Data on niobium vacancies: outward shift of the neighbours and maximum shift of a host atom

The outward shift of the neighbours and maximum shift of a host atom of the 12 niobium vacancies in the following table are calculated values, obtained with MACE-MPA-0+D3(BJ) as implemented in MACE.

```
crystal	crystal structure	defect	mean outward shift of neighbours (Å)	max. shift of a host atom (Å)
LaScNb2O8	I-4	Nb vacancy (site 1 of 2), cell of 23 atoms	0.4	0.782
YScNb2O8	P2	Nb vacancy (4-fold site), cell of 23 atoms	0.4	0.675
YNbO4	P2_1	Nb vacancy, cell of 23 atoms	0.3	1.182
LiNbO3	R3c	Nb vacancy, cell of 39 atoms	0.3	0.451
Li2TaNbO6	R3	Nb vacancy, cell of 39 atoms	0.3	0.451
La3NbO7	Cmcm	Nb vacancy, cell of 43 atoms	0.2	0.359
Nb2Br5Cl3	Cm	Nb vacancy, cell of 29 atoms	0.2	0.812
NbI2O	C2	Nb vacancy, cell of 31 atoms	0.1	0.354
Ba3CaNb2O9	P-3m1	Nb vacancy, cell of 29 atoms	0.1	0.209
LiNbO2	P6_3/mmc	Nb vacancy, cell of 31 atoms	0.1	0.112
K3TaNb2O9	P4mm	Nb vacancy (site 1 of 2), cell of 29 atoms	0.1	0.218
TaNbAsP	Cm	Nb vacancy (next to 4 As and 2 P), cell of 35 atoms	-0.1	0.139
```

In general, a larger outward shift of the neighbours goes along with a larger maximum shift of a host atom in this set. This is not without exceptions. The Nb vacancy in YScNb2O8, whose outward shift of the neighbours of 0.4 Å is larger than that of the Nb vacancy in YNbO4 (0.3 Å), has a maximum shift of a host atom of 0.675 Å, which is smaller than the 1.182 Å of the Nb vacancy in YNbO4. The maximum shift of a host atom ranges from 0.112 Å for the Nb vacancy in LiNbO2 up to 1.182 Å for the Nb vacancy in YNbO4.